### Calculated band gaps of crystals of space group P-1

Using Quantum ESPRESSO 7.5 with HSE06, we calculated the band gaps of 7 crystals of space group P-1. The results are tabulated here. Geometry relaxation had been carried out with r2SCAN before these calculations. Unlike the other columns, the mean atomic mass comes from the formula alone.

```
crystal     mean atomic mass (u)  band gap (eV)
La3SiI5                   119.92          0.918
Mg2ZnCoF8                  27.08          4.524
Al2SiO5                    20.26          7.759
AlAuPt2F12                 52.63          2.009
NaLiY2S4                   42.00          2.901
AlAgPt2F12                 47.06          2.840
AlCuPt2F12                 44.29          1.536
```

In general, band gap falls as mean atomic mass rises in this set. This does not hold for AlAuPt2F12 and AlCuPt2F12: AlAuPt2F12 has the higher mean atomic mass (52.63 u against 44.29 u), but its band gap is larger (2.009 eV against 1.536 eV). Down the group in the series AlCuPt2F12 1.536 eV, AlAgPt2F12 2.840 eV, AlAuPt2F12 2.009 eV, band gap does not change in one direction throughout. Among all entries, Al2SiO5 has the largest band gap at 7.759 eV, while La3SiI5 has the smallest at 0.918 eV.